The values in the following table are the volume per atom, density and formation energy of 8 crystals that contain zinc. I obtained them from MACE-MPA-0+D3(BJ) calculations carried out in MACE. The mean atomic mass in the table is not a result of the calculations. It follows directly from the formula.

\begin{tabular}{lrrrr}
\hline
crystal & volume per atom (Å³) & mean atomic mass (u) & density (g/cm³) & formation energy (eV/atom) \\
\hline
Zn2CdSe3 (P3m1) & 24.8 & 80 & 5.368 & -0.6314 \\
ZnSe (R3m) & 22.9 & 72 & 5.239 & -0.6884 \\
ZnCdO2 (R3m) & 14.2 & 52 & 6.120 & -1.3150 \\
Zn5Ge3O8 (Pm) & 13.7 & 42 & 5.087 & -1.3691 \\
ZnO (P4\_2/mnm) & 12.7 & 41 & 5.309 & -1.5344 \\
Zn2In2CdO6 (R3m) & 13.8 & 52 & 6.231 & -1.5379 \\
MgZnO2 (P-3m1) & 9.7 & 30 & 5.227 & -2.2262 \\
Y2ZrZnO6 (P2\_1/c) & 12.5 & 43 & 5.709 & -3.2491 \\
\hline
\end{tabular}

A higher formation energy mostly goes with a larger volume per atom in this table. The volume per atom of Zn5Ge3O8 is smaller than that of Zn2In2CdO6 (13.7 Å³ against 13.8 Å³), even though Zn5Ge3O8 has the higher formation energy (-1.3691 eV/atom against -1.5379 eV/atom). The formation energy ranges from -3.2491 eV/atom for Y2ZrZnO6 to -0.6314 eV/atom for Zn2CdSe3.